Calculated values of the maximum atomic spin moments are given below for 9 crystals that contain iron. They were obtained with PBE, using Quantum ESPRESSO. The geometries had been obtained in advance by relaxation with PBEsol. It should be borne in mind that the mean atomic mass is determined by the chemical formula alone and was not calculated.

| crystal | mean atomic mass (u) | max. spin moment of an atom (μB) |
|---|---|---|
| SrFeSnBi (I4/mmm) | 117.79 | 2.4 |
| MnFePd9Pt (P3m1) | 105.30 | 3.9 |
| FeNi6Pt (P4/mmm) | 75.39 | 2.8 |
| Fe2Pd (C2/m) | 72.70 | 2.3 |
| ScFeBi2O6 (R3) | 61.48 | 3.7 |
| FeCo2Ni (P3m1) | 58.10 | 0.0 |
| FeNi (CsCl type) | 57.27 | 2.7 |
| FeCoO2 (P3m1) | 36.69 | 3.5 |
| Ti2AlFeO6 (R-3) | 27.46 | 3.1 |

The values of the maximum atomic spin moment extend from 0.0 μB, obtained for FeCo2Ni, up to 3.9 μB, obtained for MnFePd9Pt. When the entries are compared, no systematic connection is found between the maximum atomic spin moment and the mean atomic mass. When the 3 crystals that contain nickel are taken separately, their maximum atomic spin moments average 1.8 μB. The other crystals average 3.1 μB. Whether each of these crystals can actually be made is not established by such calculations. Some are known only as computed structures.